Calculated maximum atomic spin moment and gap between filled and empty levels of point defects in crystals that contain oxygen

Here we look at 13 point defects in crystals that contain oxygen. For each one, PBE+U calculations in SIESTA gave the maximum atomic spin moment and gap between filled and empty levels shown in the table. The structures used here come from an earlier relaxation with PBEsol, a different method.

| crystal | crystal structure | defect | max. spin moment of an atom (μB) | gap between filled and empty levels (eV) |
|---|---|---|---|---|
| Li2MnSiO4 | I-42m | Si-on-Mn antisite, cell of 32 atoms | 4.684 | 1.0 |
| Mn2BiSbO6 | R3 | Mn vacancy (site 1 of 2), cell of 29 atoms | 4.273 | 0.1 |
| InFe3O6 | R3 | O vacancy (site 2 of 2), cell of 39 atoms | 4.168 | 0.2 |
| LuV4AgO12 | P-1 | O vacancy (site 6 of 6), cell of 35 atoms | 1.869 | 1.2 |
| NiO | R-3m | Au-doped, cell of 28 atoms | 1.672 | 0.0 |
| LaAuO2 | R-3m | 25% Ni | 0.925 | 0.0 |
| BaTiO3 | R3m | 16.7% N | 0.805 | 0.0 |
| CaCO3 | R-3c | 25% Cu | 0.718 | 1.8 |
| NbVO5 | Cc | 10% N | 0.667 | 0.6 |
| ZrHfO4 | I4_1/a | Cu-doped, cell of 24 atoms | 0.354 | 0.4 |
| ZrHfTi2O8 | Pm | Sb-doped, cell of 24 atoms | 0.321 | 0.5 |
| Li2WO4 | spinel | Ta-doped, cell of 28 atoms | 0.165 | 0.0 |
| CuPb2H4Cl2O4 | P4mm | Pb vacancy, cell of 25 atoms | 0.000 | 0.4 |

Sorting by gap between filled and empty levels does not sort the crystals by maximum atomic spin moment in any clear way, so the two seem unrelated in this table.